# Crystals of space group Pmm2 that contain arsenic: density, formation energy and lattice parameter a

The density, formation energy and lattice parameter a given here for 20 crystals of space group Pmm2 that contain arsenic are computed values. They come from PBE calculations carried out with GPAW 26.7.0. The mean atomic mass is derived from the formula of each crystal. It is not an output of the calculations.

```
crystal        density (g/cm³)  formation energy (eV/atom)  mean atomic mass (u)  a (Å)
AlInBiAs                  5.70                     −0.1113                106.43   4.40
In4SbAs3                  5.38                     −0.2115                100.73   4.45
ZnSnAsP                   4.89                     −0.1935                 72.50   4.12
Na2Ca2SbAs                3.10                     −0.5240                 53.80   4.23
Ga4SbAs3                  5.11                     −0.2890                 78.18   4.16
Al4As3P                   3.30                     −0.5175                 45.46   4.02
In4As3P                   5.19                     −0.2480                 89.38   4.33
Al2SbAs                   3.90                     −0.3043                 62.66   4.23
InBSbAs                   5.69                      0.2824                 80.58   3.37
Al2In2As3P                4.39                     −0.3677                 67.42   4.15
CaCdAsI                   3.70                     −0.7733                 88.58   4.66
In4SbAsP2                 5.08                     −0.1932                 89.74   4.36
Al2In2BiSbAs2             5.24                     −0.1677                 95.52   4.43
Al4SbAsP2                 3.22                     −0.4383                 45.82   4.06
GaInSbAs                  5.33                     −0.1882                 95.31   4.36
InTlAsP                   6.11                     −0.0514                106.27   4.33
Ga4As3P                   4.77                     −0.3567                 66.83   4.04
GaBSbAs                   5.46                      0.1713                 69.30   3.83
Al6Sb3As2P                3.75                     −0.3178                 59.00   4.20
BaPbAsI                   4.42                     −0.7378                136.59   4.49
```

The lattice parameter a generally increases with the mean atomic mass. This holds for most, though not necessarily all, of the crystals. Compare InBSbAs with Na2Ca2SbAs. The mean atomic mass is 80.58 u for InBSbAs and 53.80 u for Na2Ca2SbAs. The lattice parameter a, however, is 3.37 Å for InBSbAs and 4.23 Å for Na2Ca2SbAs, so that of InBSbAs is smaller. Of all crystals listed, CaCdAsI has the largest lattice parameter a (4.66 Å). InBSbAs has the smallest lattice parameter a (3.37 Å).